**Crystals that contain niobium and their calculated density, formation energy and mean nearest-neighbour distance**

For 7 crystals that contain niobium, the density, formation energy and mean nearest-neighbour distance were calculated with SevenNet-0, using SevenNet. The results are given in the table below.

| crystal | structure | density (g/cm³) | formation energy (eV/atom) | mean nearest-neighbour distance (Å) |
|---|---|---|---|---|
| HfNb2O6 | P4_2/mnm | 6.8 | -2.79 | 2.044 |
| Zr2NbN3 | P-6 | 6.8 | -1.24 | 2.191 |
| Nb4CN3 | Pmmm | 7.9 | -0.85 | 2.196 |
| Nb3VC4 | Pm-3m | 7.2 | -0.43 | 2.221 |
| CsNbS3 | cubic perovskite | 4.4 | -0.87 | 2.672 |
| Nb2W3 | C2/m | 14.5 | -0.15 | 2.730 |
| NbPd3 | I4/mmm | 10.9 | -0.43 | 2.791 |

The mean nearest-neighbour distance is largest for NbPd3, at 2.791 Å, and smallest for HfNb2O6, at 2.044 Å. As a general tendency, the mean nearest-neighbour distance is larger where the formation energy is higher. An exception is found in Nb4CN3 and CsNbS3: although the formation energy of Nb4CN3 is higher (-0.85 eV/atom against -0.87 eV/atom), its mean nearest-neighbour distance is smaller than that of CsNbS3 (2.196 Å against 2.672 Å).